The table below lists the minimum direct gaps of 14 crystals that contain germanium, calculated with r2SCAN in VASP. All geometries come from an earlier relaxation with PBE. Mean atomic masses were derived from the formulas, not obtained from the calculations.

```
crystal	structure	mean atomic mass (u)	minimum direct gap (eV)
SiGeO4	C222_1	27	4.90
SiGeO4	P-6m2	27	4.68
ZnGeO3	R-3	37	2.89
ZrGeO4	Cmmm	38	1.85
ZrGeO4	P-42_1m	38	2.92
Si8GeSn	R3m	42	0.61
LaNbGe2O6	Amm2	47	3.49
GeSn2N4	P2_1/m	52	0.76
SrGeTeS6	P312	53	0.45
Si4Ge3Sn	Cm	56	0.42
Hf3GeO8	P-43m	61	4.85
Cr2MoGe6	C222	71	0.31
Ge2SnTe3	Cm	108	0.48
Ge2Bi2Te5	Cm	133	0.43
```

By and large, mean atomic mass decreases as minimum direct gap increases across these crystals. Against the tendency, Hf3GeO8 shows a larger minimum direct gap than ZrGeO4 (Cmmm) (4.85 eV vs. 1.85 eV), while its mean atomic mass is higher (61 u vs. 38 u). Averaged over the 7 crystals that contain oxygen, the minimum direct gap is 3.65 eV, against 0.49 eV for the rest.